### Computed surface energy and band gap across films with (10-11) faces that contain oxygen

The table below lists the surface energy and band gap of 11 films with (10-11) faces that contain oxygen, calculated with r2SCAN in the unnamed plane-wave code.

\begin{tabular}{lrrrr}
\hline
crystal & crystal structure & film & surface energy (J/m²) & band gap (eV) \\
\hline
Sc6TeO12(10-11) & R-3 & 11.8 Å & 1.560 & 3.5 \\
TiZnO3(10-11) & R-3 & 16.7 Å & 1.272 & 3.2 \\
CaSnO3(10-11) & R-3 & 9.1 Å & 1.449 & 2.8 \\
ZnGeO3(10-11) & R-3 & 12.4 Å & 1.545 & 2.4 \\
Sc2O3(10-11) & P-3m1 & 10.3 Å & 2.061 & 1.8 \\
GeO2(10-11) & P3\_121 & 10.3 Å & 1.466 & 1.4 \\
Ag6TeO6(10-11) & R-3 & 10.0 Å & 0.484 & 0.5 \\
Zr3O2(10-11) & R-3c & 6.9 Å & 1.772 & 0.0 \\
Ti2O(10-11) & CdI2 type & 11.4 Å & 1.821 & 0.0 \\
ZrO(10-11) & P-62m & 5.2 Å & 1.689 & 0.0 \\
Mn2ZnO6(10-11) & P-31m & 11.9 Å & 0.596 & 0.0 \\
\hline
\end{tabular}

In this set, knowing the surface energy of a crystal says little about its band gap.